The table below covers 10 crystals that contain magnesium. The band gap, formation energy and volume per atom in it were calculated with PBEsol, using VASP.

```
crystal      structure  band gap (eV)  formation energy (eV/atom)  volume per atom (Å³)
Mg3WO6          P2_1/c            3.2                     -2.5900                  10.2
MgZnAl4Se8       F-43m            1.6                     -0.8793                  21.5
MgZnCo2F10          C2            0.2                     -2.1881                  12.1
MgIn2             C2/m            0.0                     -0.0753                  23.6
Ca2MgHgPd         Imm2            0.0                     -0.5328                  24.3
Sr4MgHf3O10      I-4m2            0.0                     -3.0550                  16.5
MgSnO2          P4/mmm            0.0                     -1.3317                  13.4
MgCd2Hg3Se6       P3m1            0.0                     -0.4832                  28.3
MgZnAsCl          P3m1            0.0                     -0.4829                  25.5
Mg14AgSb         P-6m2            0.0                     -0.0537                  21.7
```

Among these crystals, MgCd2Hg3Se6 has the largest volume per atom, 28.3 Å³, while Mg3WO6 has the smallest, 10.2 Å³. So formation energy and volume per atom tend to rise together, and a higher formation energy generally means a larger volume per atom.

If you compare Mg14AgSb with MgCd2Hg3Se6, it goes against the trend. Mg14AgSb has the higher formation energy (-0.0537 eV/atom against -0.4832 eV/atom), and still its volume per atom (21.7 Å³) is smaller than that of MgCd2Hg3Se6 (28.3 Å³). The 3 crystals that contain oxygen have a mean volume per atom of 13.4 Å³, and the rest have one of 22.4 Å³.